Values of distance to the site's neighbours and substitution energy calculated for point defects in crystals that contain copper

The table lists the distance to the site's neighbours and substitution energy of 13 point defects in crystals that contain copper, calculated with PET-OMat-S in UPET.

| crystal | crystal structure | defect | mean distance to neighbours (Å) | substitution energy (eV) |
|---|---|---|---|---|
| InCu4Au3Sn4 | P4mm | Cd-doped, cell of 24 atoms | 2.927 | 0.42 |
| NiCu2SnSe4 | I-4 | Bi-doped, cell of 32 atoms | 2.794 | 0.66 |
| AlCu | WC type | Li-doped, cell of 36 atoms | 2.696 | −0.02 |
| Al3Cu2 | P-3m1 | Pt-doped, cell of 30 atoms | 2.659 | −2.19 |
| SrCuP | P6_3/mmc | Se-doped, cell of 24 atoms | 2.596 | −0.43 |
| CuRh2Si | Heusler | Ni-doped, cell of 32 atoms | 2.533 | 0.27 |
| CdCu2SiTe4 | I-42m | Se-doped, cell of 32 atoms | 2.514 | −0.30 |
| LaCu2Si2 | I4/mmm | Ge-doped, cell of 25 atoms | 2.507 | 0.06 |
| KY2CuS4 | Cmcm | N-doped, cell of 32 atoms | 2.504 | 3.21 |
| Cu2AgPS4 | Pmn2_1 | Se-doped, cell of 32 atoms | 2.434 | 0.30 |
| TaCu3S4 | P-43m | Co-doped, cell of 32 atoms | 2.347 | 0.53 |
| Cu2HgGeS4 | I-42m | Al-doped, +1.5% biaxial strain in the (001) plane, cell of 32 atoms | 2.333 | −1.28 |
| CuBSe2 | I-42d | S-doped, cell of 32 atoms | 1.961 | −0.41 |

N-doped KY2CuS4 has the highest substitution energy in the table, at 3.21 eV, and Pt-doped Al3Cu2 the lowest, at −2.19 eV. No consistent trend links the substitution energy to the distance to the site's neighbours here. The distance to the site's neighbours is 2.514 Å for Se-doped CdCu2SiTe4 and 2.504 Å for N-doped KY2CuS4, nearly equal, whereas the substitution energy is clearly different at −0.30 eV and 3.21 eV respectively. All defects are taken as neutral, with energies for atoms exchanged with the pure elements.